This screening covered 8 crystals that contain manganese. Their bulk modulus, formation energy and mean nearest-neighbour distance were computed with SevenNet-l3i5 in SevenNet and are collected in the table.

\begin{tabular}{lrrr}
\hline
crystal & bulk modulus (GPa) & formation energy (eV/atom) & mean nearest-neighbour distance (Å) \\
\hline
MnW3B8 (Pm) & 311.23 & -0.377 & 1.911 \\
Mn2ZnNi4Si (R-3m) & 145.92 & -0.311 & 2.420 \\
Mn2FeSi (Heusler) & 215.50 & -0.294 & 2.425 \\
MnReGe2 (P2\_1) & 145.77 & -0.059 & 2.468 \\
MnFe2Ni9 (P4/mmm) & 171.24 & -0.081 & 2.491 \\
MnFe2Ni5Pd4 (Pmm2) & 192.39 & -0.057 & 2.544 \\
Mn3Zn4Ni (Cmmm) & 124.54 & -0.032 & 2.606 \\
MnZnTe2 (P312) & 44.60 & -0.118 & 2.882 \\
\hline
\end{tabular}

Crystals with a larger mean nearest-neighbour distance tend to have a higher formation energy as well, though not without exceptions. The rule does not hold for every pair. Although MnZnTe2 has the larger mean nearest-neighbour distance (2.882 Å, compared with 2.468 Å for MnReGe2), its formation energy of -0.118 eV/atom is lower than the -0.059 eV/atom of MnReGe2.